## Crystals of three elements: calculated elastic constant C44 and elastic constant C11

The following table reports the elastic constant C44 and elastic constant C11 of 16 crystals of three elements. All values were computed at the PBE level with GPAW.

```
crystal                    C44 (GPa)  C11 (GPa)
Cs2ReCl6 (Fm-3m)                 5.6         15
K6BiAs (P4/mmm)                 11.9         26
Hg4Te3Se (P-43m)                18.6         46
Ca3Te2Se (P-6m2)                20.9         67
Mg2SeS (P-4m2)                  26.0         80
CsHgF3 (cubic perovskite)       13.2         80
RbHgF3 (cubic perovskite)       10.3         85
MgSnSe2 (P4/mmm)                21.6         91
GaInS3 (R3c)                    13.8        123
Ba2SrO3 (P-3m1)                 42.4        125
ZnBeS2 (P3m1)                   37.4        134
Sc2SeO2 (I4/mmm)                 2.6        226
SiPbC2 (R3m)                    77.0        269
CoRuSi2 (P4/mmm)                65.8        352
ScAlO3 (R3c)                    97.7        364
Sc2AlN3 (I4/mmm)               179.6        427
```

The elastic constant C44 is highest for Sc2AlN3 (179.6 GPa) and lowest for Sc2SeO2 (2.6 GPa). The elastic constant C44 tends to be higher where the elastic constant C11 is higher, although the trend is not strict. One departure from the trend involves Sc2SeO2 and Ca3Te2Se: Sc2SeO2 has the higher elastic constant C11 of the two (226 GPa versus 67 GPa) but the lower elastic constant C44 (2.6 GPa versus 20.9 GPa). The trend is also broken by RbHgF3 relative to Hg4Te3Se: despite a higher elastic constant C11 (85 GPa versus 46 GPa), RbHgF3 shows an elastic constant C44 of 10.3 GPa, which is lower than the 18.6 GPa of Hg4Te3Se.